# Calculated net spin moment per atom and mean nearest-neighbour distance across films with (001) faces that contain oxygen

The table lists the net spin moment per atom and mean nearest-neighbour distance of 12 films with (001) faces that contain oxygen, which we calculate with PBE in GPAW.

| crystal | crystal structure | film | net moment per atom (μB) | mean nearest-neighbour distance (Å) |
|---|---|---|---|---|
| VO2(001) | rutile | 4.3 Å | 0.111 | 1.8171 |
| NiWO4(001) | P2/c | 7.4 Å | 0.333 | 1.8429 |
| V2Sn3O10(001) | – | 8 Å, V at the surface | 0.133 | 1.9187 |
| SrMgFeO4(001) | – | 12 Å, Mg at the surface | 0.450 | 2.0219 |
| SrCaMnO4(001) | – | 12 Å, Ca at the surface | 0.429 | 2.0830 |
| SrFePbO4(001) | – | 12 Å, Pb at the surface | 0.465 | 2.0931 |
| SrMnPbO4(001) | – | 12 Å, Pb at the surface | 0.429 | 2.1062 |
| Sr2FeO4(001) | – | 12 Å, Sr at the surface | 0.478 | 2.1088 |
| Sr2MnO4(001) | – | 12 Å, Sr at the surface | 0.429 | 2.1124 |
| BaSrMnO4(001) | – | 12 Å, Ba at the surface | 0.429 | 2.1297 |
| MnFeO2(001) | I4_1/amd | 6.7 Å | 2.140 | 2.1525 |
| Sr3Mn2O5(001) | – | 13 Å, Mn at the surface | 1.000 | 2.2951 |

At 2.140 μB, the net spin moment per atom of MnFeO2(001) exceeds that of every other crystal here, and at 0.111 μB, the net spin moment per atom of VO2(001) falls below all the rest. A larger mean nearest-neighbour distance tends to go with a larger net spin moment per atom in this set.

One exception involves BaSrMnO4(001) and SrFePbO4(001). The mean nearest-neighbour distance of BaSrMnO4(001) is larger (2.1297 Å against 2.0931 Å), but its net spin moment per atom is smaller (0.429 μB against 0.465 μB). SrMnPbO4(001) and SrMgFeO4(001) likewise break the pattern. SrMnPbO4(001) shows the larger mean nearest-neighbour distance, 2.1062 Å compared with 2.0219 Å, but its net spin moment per atom is smaller, at 0.429 μB compared with 0.450 μB for SrMgFeO4(001). Averaged over the 6 crystals that contain manganese, the net spin moment per atom comes to 0.809 μB, against 0.328 μB for the rest.